The table lists the Young's modulus and Poisson's ratio of 16 crystals of space group R3m that contain tellurium, all calculated with PET-OMAD-S in UPET 0.3.1.

```
crystal      Young's modulus (GPa)  Poisson's ratio
ZnInPTe                       67.4             0.30
NaScTeS                       65.9             0.24
ZnInAsTe                      60.9             0.30
GeSnTeSe                      60.1             0.25
MgPb4Te2Se3                   59.0             0.29
ZnInSbTe                      56.8             0.28
Zn7CdTe8                      55.6             0.30
Zn4CdTe5                      53.9             0.31
Zn6HgTe7                      53.2             0.31
ZnCd3TeSe3                    46.2             0.35
ZnInBiTe                      44.3             0.31
ZnCd3Te3Se                    42.1             0.34
CdHgTeS                       34.9             0.37
Cd2Hg2Te3Se                   34.2             0.36
Hg5Te2Se3                     33.3             0.38
Li3NbTe3S                     11.6             0.29
```

Hg5Te2Se3 has the highest Poisson's ratio in the table, 0.38, and NaScTeS has the lowest, at 0.24. The Poisson's ratio and the Young's modulus tend to move in opposite directions: a higher Poisson's ratio usually comes with a lower Young's modulus. The tendency does not hold for ZnCd3TeSe3 and Li3NbTe3S. The Poisson's ratio of ZnCd3TeSe3 is higher (0.35 against 0.29), but its Young's modulus is higher (46.2 GPa against 11.6 GPa). A mean Poisson's ratio of 0.35 holds for the 4 crystals that contain mercury, against 0.30 for the rest.